Below are density of states near the Fermi level and Fermi velocity of 6 crystals of space group P2/m. The values come from r2SCAN calculations run in GPAW. Mean atomic mass is not a calculated result. It follows from the formula.

| crystal | mean atomic mass (u) | DOS within 0.2 eV of the Fermi level (states/eV per atom) | mean Fermi velocity (×10⁵ m/s) |
|---|---|---|---|
| RuW3 | 163.15 | 0.8 | 4.738 |
| TaNbW2 | 160.38 | 0.7 | 5.563 |
| AlWMo2 | 100.68 | 0.6 | 4.349 |
| WMo3 | 117.92 | 0.5 | 7.555 |
| NbW2Mo | 139.13 | 0.4 | 7.812 |
| TaWMo2 | 139.17 | 0.4 | 7.684 |

The table shows density of states near the Fermi level falling as Fermi velocity rises. Crystals with a higher Fermi velocity mostly have a lower density of states near the Fermi level. Compare RuW3 and AlWMo2: Fermi velocity is 4.738 ×10⁵ m/s and 4.349 ×10⁵ m/s, density of states near the Fermi level is 0.8 states/eV per atom and 0.6 states/eV per atom. So RuW3 has the higher Fermi velocity but the higher density of states near the Fermi level.